**Volume per atom, density of states near the Fermi level and density of crystals of space group I4_1/amd**

Computed with PBE (VASP 6.6.1): volume per atom, density of states near the Fermi level and density for 16 crystals of space group I4_1/amd. The mean atomic mass column is taken from the formula, not calculated.

| crystal | volume per atom (Å³) | mean atomic mass (u) | DOS within 0.2 eV of the Fermi level (states/eV per atom) | density (g/cm³) |
|---|---|---|---|---|
| HfNbN2 | 11.23 | 75 | 0.45 | 11.067 |
| FeNi | 11.38 | 57 | 1.03 | 8.359 |
| FeB | 8.02 | 33 | 0.68 | 6.900 |
| AlAg | 16.99 | 67 | 0.35 | 6.591 |
| NbSiN2 | 9.97 | 37 | 0.44 | 6.207 |
| PdO2 | 12.89 | 46 | 0.56 | 5.943 |
| PdN2 | 12.70 | 45 | 0.87 | 5.858 |
| NbO2 | 12.01 | 42 | 0.26 | 5.755 |
| MnFeO2 | 10.40 | 36 | 0.71 | 5.699 |
| LaSi2 | 21.74 | 65 | 0.50 | 4.967 |
| Ti2N | 12.73 | 37 | 0.44 | 4.773 |
| ScAlAs2 | 19.94 | 55 | 0.19 | 4.617 |
| ZrH2 | 12.23 | 31 | 0.48 | 4.222 |
| TiAl | 16.41 | 37 | 0.56 | 3.788 |
| BaO2 | 25.38 | 56 | 1.82 | 3.692 |
| SrSi2 | 23.00 | 48 | 0.29 | 3.460 |

The density of states near the Fermi level says little about the volume per atom here. At 1.82 states/eV per atom, the density of states near the Fermi level of BaO2 is the highest here. The density of states near the Fermi level of ScAlAs2, 0.19 states/eV per atom, is the lowest.

Expect slightly too large volumes from PBE, and correspondingly slightly low densities.